**Calculated band gap, mean nearest-neighbour distance and effective electron mass of crystals that contain zirconium**

We calculated the band gap, mean nearest-neighbour distance and effective electron mass of 10 crystals that contain zirconium with PBE. The calculations used VASP. The table gives the results.

```
crystal      structure  band gap (eV)  mean nearest-neighbour distance (Å)  electron mass (mₑ)
ZrHfSe4         I4_1/a           0.65                               2.6236               0.262
Lu4ZrSe4O4        C2/m           0.67                               2.3546               0.301
CaZrO3          I4/mcm           3.74                               2.1707               0.864
Zr2SeO3           Pmm2           1.38                               2.1266               0.553
Zr3N2O3           Cmcm           2.79                               2.1161               0.881
SrLiLaZr3O9       P3m1           3.35                               2.1077               1.305
Zr3N4            I-43d           1.54                               2.0804               0.586
ZrHf3O8           C2/c           4.40                               2.0632               0.962
ZrGe2N4            R3m           0.76                               1.9882               0.124
ZrSiGe2O8           C2           4.33                               1.7224               0.682
```

The band gap is largest for ZrHf3O8, at 4.40 eV, and smallest for ZrHfSe4, at 0.65 eV. The effective electron mass largely follows the band gap. Crystals with a larger band gap mostly show a larger effective electron mass.

An exception is ZrSiGe2O8. Its band gap of 4.33 eV is larger than the 2.79 eV of Zr3N2O3. Its effective electron mass of 0.682 mₑ is smaller than the 0.881 mₑ of Zr3N2O3. For the 3 crystals that contain selenium, the band gap averages 0.90 eV. The remaining crystals average 2.99 eV.